# The net spin moment per atom and mean nearest-neighbour distance of films with (100) faces

Using PBEsol calculations run in Quantum ESPRESSO 7.5, the net spin moment per atom and mean nearest-neighbour distance were determined for 12 films with (100) faces. The results are shown below.

```
crystal        crystal structure                    film  net moment per atom (μB)  mean nearest-neighbour distance (Å)
RbMnTe2(100)               I-4m2                   6.5 Å                     1.000                               2.8126
CoAu3Pd(100)                   –  8 Å, Co at the surface                     0.408                               2.6390
CaMnSi(100)               P4/nmm                   5.8 Å                     0.642                               2.5285
CoRu3(100)                  Imm2                   5.3 Å                     0.364                               2.4579
MnGaNi2(100)              I4/mmm                   3.7 Å                     1.125                               2.4086
FeCo(100)                   Cmmm                   8.3 Å                     2.243                               2.3623
TlFeNiS2(100)              I-4m2                   3.7 Å                     0.484                               2.3148
CaCoNiP2(100)              I-4m2                   3.8 Å                     0.000                               2.2565
NaNiO2(100)                 C2/m                  10.0 Å                     0.250                               1.9662
CoF2(100)                 rutile                   4.6 Å                     1.000                               1.9477
MnCoB2(100)               Pmn2_1                   4.5 Å                     0.570                               1.9384
CrO2(100)               P4_2/mnm                   8.8 Å                     0.667                               1.8238
```

Here the mean nearest-neighbour distance varies without any evident dependence on the net spin moment per atom. At 2.243 μB, the net spin moment per atom of FeCo(100) is largest among these crystals, and at 0.000 μB, that of CaCoNiP2(100) is smallest.